Mean nearest-neighbour distance and transverse speed of sound of crystals that contain silver

This data set contains 6 crystals that contain silver. For each, VASP with AM05 provides the calculated mean nearest-neighbour distance and transverse speed of sound.

```
crystal     structure  mean nearest-neighbour distance (Å)  transverse speed of sound (km/s)
LiAgF2           P3m1                                 1.93                              1.59
AlAgTe2          P3m1                                 2.73                              1.68
Ca3Ag3AsP2      P-62m                                 2.74                              2.91
Cs2YAgCl6       Fm-3m                                 2.86                              1.45
KAg2Sb        Heusler                                 3.10                              1.19
Cs2YAgI6        Fm-3m                                 3.25                              1.16
```

Crystals with a larger mean nearest-neighbour distance mostly have a lower transverse speed of sound. Ca3Ag3AsP2 breaks the pattern relative to LiAgF2. Its mean nearest-neighbour distance is larger (2.74 Å against 1.93 Å), while its transverse speed of sound is higher (2.91 km/s against 1.59 km/s). With mean nearest-neighbour distances of 2.73 Å and 2.74 Å, AlAgTe2 and Ca3Ag3AsP2 are almost alike in this respect. Their transverse speeds of sound, 1.68 km/s and 2.91 km/s, are not.